# Crystals of space group F-43m and their elastic constant C11 and bulk modulus

The elastic constant C11 and bulk modulus in this table came from r2SCAN calculations run in the unnamed code, one for each of the 11 crystals of space group F-43m.

| crystal | C11 (GPa) | bulk modulus (GPa) |
|---|---|---|
| CsLiCrO4 | 51 | 39 |
| ZrSiO4 | 129 | 110 |
| ReTeS | 135 | 80 |
| TaAgPtRu | 249 | 239 |
| Li2PtSb | 105 | 89 |
| NbNiWMo | 277 | 241 |
| NbMnAlCo | 392 | 217 |
| TaAlWMo | 230 | 223 |
| LiAlCo4Se8 | 122 | 82 |
| TiTaAlW | 232 | 188 |
| Si7SnC8 | 377 | 212 |

As a tendency rather than a strict rule, the crystals with the higher elastic constants C11 also had the higher bulk moduli. One exception was ReTeS against Li2PtSb. ReTeS had the higher elastic constant C11 (135 GPa against 105 GPa), yet its bulk modulus was lower, 80 GPa against 89 GPa. Looking down the elastic constant C11 column, NbMnAlCo came out on top with 392 GPa, while CsLiCrO4 was at the other end with 51 GPa.